Using the unnamed code with PBEsol, we obtained the c-axis Drude plasma energy, minimum optical phonon frequency and basal-plane phonon-limited resistivity at 300 K of 7 crystals that contain tin, listed in the table below.

| crystal | c-axis Drude plasma energy (eV) | min. optical phonon at Γ (cm⁻¹) | basal-plane phonon-limited resistivity at 300 K (μΩ cm) |
|---|---|---|---|
| AgAuPd2Sn2 (P-3m1) | 4.6 | 38.39 | 19.4 |
| MgAuSn (P6_3mc) | 5.4 | 43.67 | 12.1 |
| AuPdSn4 (P4/mmm) | 6.9 | 46.89 | 15.8 |
| InCuSn (R-3m) | 7.6 | 57.12 | 8.3 |
| Ni3CuSn2 (P6/mmm) | 6.5 | 62.58 | 14.8 |
| AuRhSn2 (P-3m1) | 5.0 | 84.22 | 9.3 |
| InCuAuSn (P3m1) | 6.3 | 91.91 | 6.8 |

Crystals with a higher basal-plane phonon-limited resistivity at 300 K mostly have a lower minimum optical phonon frequency. AuPdSn4 and MgAuSn go against this tendency. AuPdSn4 has the higher basal-plane phonon-limited resistivity at 300 K (15.8 μΩ cm against 12.1 μΩ cm), yet its minimum optical phonon frequency, 46.89 cm⁻¹, is higher than that of MgAuSn, 43.67 cm⁻¹. InCuAuSn reaches the highest minimum optical phonon frequency in the table (91.91 cm⁻¹), while AgAuPd2Sn2 has the lowest (38.39 cm⁻¹).